### Mean nearest-neighbour distance and surface energy for a set of films that contain nickel

For 15 films that contain nickel, the table gives the mean nearest-neighbour distance and surface energy as calculated with SevenNet-l3i5. The calculations were run in SevenNet 0.13.0.

```json
[
  {"crystal": "NiCu(11-20)", "crystal structure": "WC type", "film": "4.9 Å", "mean nearest-neighbour distance (Å)": 2.408, "surface energy (J/m²)": 1.9},
  {"crystal": "Ni3Pd2(110)", "crystal structure": "I4/mmm", "film": "7.6 Å", "mean nearest-neighbour distance (Å)": 2.536, "surface energy (J/m²)": 1.7},
  {"crystal": "LaNi2P2(100)", "crystal structure": "I4/mmm", "film": "4.0 Å", "mean nearest-neighbour distance (Å)": 2.298, "surface energy (J/m²)": 1.0},
  {"crystal": "LaNiBN(100)", "crystal structure": "P4/nmm", "film": "3.7 Å", "mean nearest-neighbour distance (Å)": 1.813, "surface energy (J/m²)": 1.2},
  {"crystal": "HfNiGe(110)", "crystal structure": "half-Heusler", "film": "12.3 Å", "mean nearest-neighbour distance (Å)": 2.511, "surface energy (J/m²)": 1.6},
  {"crystal": "Fe3Co2Ni(11-20)", "crystal structure": "P-3m1", "film": "8.0 Å", "mean nearest-neighbour distance (Å)": 2.381, "surface energy (J/m²)": 2.3},
  {"crystal": "ZnNi(110)", "crystal structure": "P4/mmm", "film": "9.6 Å", "mean nearest-neighbour distance (Å)": 2.502, "surface energy (J/m²)": 1.4},
  {"crystal": "CoNiPd2(110)", "crystal structure": "Pmm2", "film": "4.3 Å", "mean nearest-neighbour distance (Å)": 2.470, "surface energy (J/m²)": 1.3},
  {"crystal": "NiPdSiGe(100)", "crystal structure": "Pmn2_1", "film": "6.9 Å", "mean nearest-neighbour distance (Å)": 2.356, "surface energy (J/m²)": 1.2},
  {"crystal": "NiGe(100)", "crystal structure": "Pnma", "film": "10.8 Å", "mean nearest-neighbour distance (Å)": 2.372, "surface energy (J/m²)": 1.3},
  {"crystal": "Al2CoNi(110)", "crystal structure": "P4/mmm", "film": "6.1 Å", "mean nearest-neighbour distance (Å)": 2.440, "surface energy (J/m²)": 1.6},
  {"crystal": "FeNi3(311)", "crystal structure": "Cu3Au type", "film": "6.3 Å", "mean nearest-neighbour distance (Å)": 2.413, "surface energy (J/m²)": 2.4},
  {"crystal": "FeNi3B4(010)", "crystal structure": "Amm2", "film": "7.1 Å", "mean nearest-neighbour distance (Å)": 1.906, "surface energy (J/m²)": 2.2},
  {"crystal": "NiPdTe4(010)", "crystal structure": "C2/m", "film": "8.0 Å", "mean nearest-neighbour distance (Å)": 2.557, "surface energy (J/m²)": 0.4},
  {"crystal": "Fe5Ni(010)", "crystal structure": "Cmmm", "film": "6.0 Å", "mean nearest-neighbour distance (Å)": 2.461, "surface energy (J/m²)": 2.4}
]
```

If you separate the 4 crystals that contain iron from the others, the mean surface energy comes to 2.3 J/m² for them and 1.3 J/m² for the rest. In this table, the surface energy and the mean nearest-neighbour distance are not related in any clear way.